**Results for crystals that contain caesium: densities**

For 10 crystals that contain caesium, the densities were calculated with PBE using VASP. The results are collected in the following table. The column for mean atomic mass is computed from the formula of each crystal and is independent of the method used.

```
crystal,structure,mean atomic mass (u),density (g/cm³)
CsCo3,Cu3Au type,77,7.9
CsAs2,I4/mmm,94,5.4
CsH4,P6/mmm,27,4.0
CsSb6,Pm-3m,123,3.6
Cs3Sn,Cu3Au type,129,3.6
Cs4La3B,Cmmm,120,3.5
Cs3Cu,I4/mmm,116,2.9
CsMg2Br2,P6/mmm,68,2.6
Cs3Sc,Im-3m,111,2.4
Cs4Ti,P-43m,116,2.0
```

The highest density in the table belongs to CsCo3 (7.9 g/cm³), the lowest to Cs4Ti (2.0 g/cm³). The mean atomic mass and the density do not appear to be related in any systematic way here.

The densities obtained here are likely slightly too low, since PBE usually gives volumes slightly larger than measured.